**Crystals of space group I-42d that contain phosphorus: minimum direct gap and lattice parameter a**

These are my HSE06 results from the unnamed code for 6 crystals of space group I-42d that contain phosphorus, listing the minimum direct gap and lattice parameter a of each.

| crystal | minimum direct gap (eV) | a (Å) |
|---|---|---|
| GePbP2 | 0.50 | 6.777 |
| SiPbP2 | 0.80 | 6.699 |
| CdGeP2 | 1.67 | 5.762 |
| MgGeP2 | 2.11 | 5.762 |
| CdSiP2 | 2.01 | 5.694 |
| ZnGeP2 | 2.06 | 5.474 |

I get the largest lattice parameter a for GePbP2, 6.777 Å, and the smallest lattice parameter a for ZnGeP2, 5.474 Å. Crystals with a larger lattice parameter a mostly have a smaller minimum direct gap, though not in every case. I'd point to MgGeP2 and CdSiP2 as one exception. The lattice parameter a is 5.762 Å for MgGeP2 and 5.694 Å for CdSiP2, while the minimum direct gap is 2.11 eV for MgGeP2 and 2.01 eV for CdSiP2, so the minimum direct gap of MgGeP2 is larger despite its larger lattice parameter a.